For 9 crystals of space group I4/mmm, the bulk modulus, minimum optical phonon frequency, Debye temperature and elastic constant C13 were calculated with PBEsol. The calculations were performed with Quantum ESPRESSO, and the results are collected in the table.

| crystal | bulk modulus (GPa) | min. optical phonon at Γ (cm⁻¹) | elastic Debye temperature (K) | C13 (GPa) |
|---|---|---|---|---|
| Ti2MoCN2 | 315.99 | 163 | 824 | 129.5 |
| Na2MgF4 | 57.53 | −51 | 483 | 31.9 |
| HfTi2C3 | 256.54 | 180 | 716 | 113.2 |
| VAl3 | 127.73 | 221 | 709 | 49.1 |
| TiMo2 | 210.87 | 224 | 443 | 128.2 |
| Ba2ZnN2 | 59.90 | 78 | 253 | 40.2 |
| YRu2P2 | 182.20 | 114 | 502 | 102.7 |
| CaPd2Ge2 | 100.12 | 81 | 257 | 90.7 |
| K2SrSb2O7 | 93.26 | 94 | 445 | 43.8 |

The minimum optical phonon frequency ranges from −51 cm⁻¹ for Na2MgF4 to 224 cm⁻¹ for TiMo2. In general, a higher bulk modulus is accompanied by a higher minimum optical phonon frequency. An exception to this trend is Ti2MoCN2: its bulk modulus is higher than that of VAl3 (315.99 GPa vs 127.73 GPa), yet its minimum optical phonon frequency is lower (163 cm⁻¹ vs 221 cm⁻¹). The 3 crystals that contain titanium have a mean minimum optical phonon frequency of 189 cm⁻¹, whereas the mean for the remaining crystals is 90 cm⁻¹.

In the table of phonon frequencies, negative values denote imaginary frequencies, which indicate that the structure is not stable in this form.